The elastic constant C11, Poisson's ratio and longitudinal speed of sound listed here for 15 elemental crystals are calculated values. We obtained them with SevenNet-0 in SevenNet.

\begin{tabular}{lrrrr}
\hline
crystal & structure & C11 (GPa) & Poisson's ratio & longitudinal speed of sound (km/s) \\
\hline
Al & P6\_3/mmc & 113.03 & 0.369 & 6.3 \\
Al & hcp & 113.09 & 0.369 & 6.3 \\
Fe & hcp & 250.99 & 0.322 & 5.4 \\
Ni & hcp & 344.22 & 0.325 & 6.0 \\
Au & fcc & 143.62 & 0.471 & 2.8 \\
Sb & bcc & 54.15 & 0.429 & 2.8 \\
Pd & fcc & 192.31 & 0.376 & 4.4 \\
Ge & diamond & 61.07 & 0.378 & 3.4 \\
Mo & bcc & 320.96 & 0.469 & 5.2 \\
Ir & fcc & 372.42 & 0.404 & 4.3 \\
Sb & Pm-3m & 122.26 & 0.277 & 3.4 \\
Cu & fcc & 175.84 & 0.378 & 4.6 \\
Fe & fcc & 48.49 & 0.002 & 3.5 \\
Fe & bcc & 120.87 & 0.257 & 4.6 \\
Al & fcc & 107.16 & 0.374 & 6.4 \\
\hline
\end{tabular}

The elastic constant C11 ranges from 48.49 GPa for Fe (fcc) to 372.42 GPa for Ir. Sorting by elastic constant C11 does not put the crystals in any recognisable order of Poisson's ratio.